## Computed transverse speed of sound and elastic constant C44 of crystals that contain sulfur

The table below lists the transverse speed of sound and elastic constant C44 of 9 crystals that contain sulfur, calculated with PET-MAD-S 1.6 in UPET 0.3.1. The mean atomic mass is not a result of the calculations. It follows directly from the formula.

| crystal | transverse speed of sound (km/s) | mean atomic mass (u) | C44 (GPa) |
|---|---|---|---|
| AlCuSeS (R3m) | 2.621 | 50.39 | 20 |
| Tl2SnAs2S6 (P-3) | 1.705 | 79.06 | 10 |
| GaCu2BS4 (I-4) | 3.297 | 41.98 | 62 |
| MgCu2SeS2 (I-4m2) | 2.066 | 49.08 | 22 |
| Cd2Hg5S7 (R3m) | 1.342 | 103.73 | 10 |
| MgS (wurtzite) | 3.092 | 28.18 | 18 |
| Be2InCuS4 (I-42m) | 3.241 | 40.58 | 54 |
| Zn4HgS5 (I-4m2) | 2.370 | 62.24 | 37 |
| In2CS (R3m) | 2.412 | 68.43 | 18 |

A mean elastic constant C44 of 40 GPa is found for the 4 crystals that contain copper, compared with 19 GPa for the remainder. On the whole, the elastic constant C44 follows the transverse speed of sound: where the transverse speed of sound is higher, the elastic constant C44 is usually higher too.

This does not hold for MgS and Zn4HgS5. Although the transverse speed of sound of MgS is higher (3.092 km/s compared with 2.370 km/s), its elastic constant C44 is lower (18 GPa compared with 37 GPa). A comparison of In2CS with MgCu2SeS2 also runs against the trend. With 2.412 km/s against 2.066 km/s, In2CS has the higher transverse speed of sound, but its elastic constant C44 of 18 GPa is lower than that of MgCu2SeS2, which is 22 GPa.